The table lists the transverse speed of sound, elastic constant C33 and product of resistivity and mean free path of 7 crystals that contain zirconium. All values were calculated with PBEsol in the unnamed code.

| crystal | transverse speed of sound (km/s) | C33 (GPa) | resistivity × mean free path (×10⁻¹⁶ Ω m²) |
|---|---|---|---|
| ZrTaNbRu3 (P4mm) | 2.5 | 283 | 9.35 |
| Zr2Mo2CN (I-4m2) | 3.2 | 199 | 13.14 |
| ZrTaB2 (P4/mmm) | 3.7 | 493 | 9.79 |
| ZrTaVN3 (P-6) | 4.1 | 607 | 19.13 |
| ZrHf2C2N (P-3m1) | 4.2 | 488 | 15.69 |
| ZrNbCN (P3m1) | 4.6 | 573 | 21.62 |
| Zr2VC3 (P-3m1) | 5.2 | 482 | 13.73 |

The product of resistivity and mean free path is largest for ZrNbCN (21.62 ×10⁻¹⁶ Ω m²) and smallest for ZrTaNbRu3 (9.35 ×10⁻¹⁶ Ω m²). The transverse speed of sound and the product of resistivity and mean free path tend to rise together. A higher transverse speed of sound mostly goes with a larger product of resistivity and mean free path. One exception is Zr2VC3. It has a higher transverse speed of sound than ZrTaVN3 (5.2 km/s against 4.1 km/s), but a smaller product of resistivity and mean free path (13.73 ×10⁻¹⁶ Ω m² against 19.13 ×10⁻¹⁶ Ω m²).